Band gaps across crystals of space group P-43m

The band gaps of 9 crystals of space group P-43m were calculated with PBE in VASP and are gathered in the table that follows. The column of mean atomic masses is derived from the formulas and is independent of the calculations.

```
crystal   mean atomic mass (u)  band gap (eV)
Ge7I                        79           0.00
GaIn3As4                    89           0.00
Ta4N                       148           0.00
Cd3HgTe4                   131           0.19
BaCd3Se4                    99           0.75
Zn3CdTe4                   102           0.89
Zn3BeSe4                    65           1.76
Be4TeSe3                    50           2.03
MgCdF4                      35           4.12
```

As a rule, though with exceptions, a crystal whose mean atomic mass is higher has a smaller band gap. Among the crystals that break the pattern are Zn3CdTe4 and Ge7I, where a higher mean atomic mass for Zn3CdTe4 (102 u against 79 u) goes with a larger band gap (0.89 eV against 0.00 eV). PBE typically underestimates band gaps compared with measurement.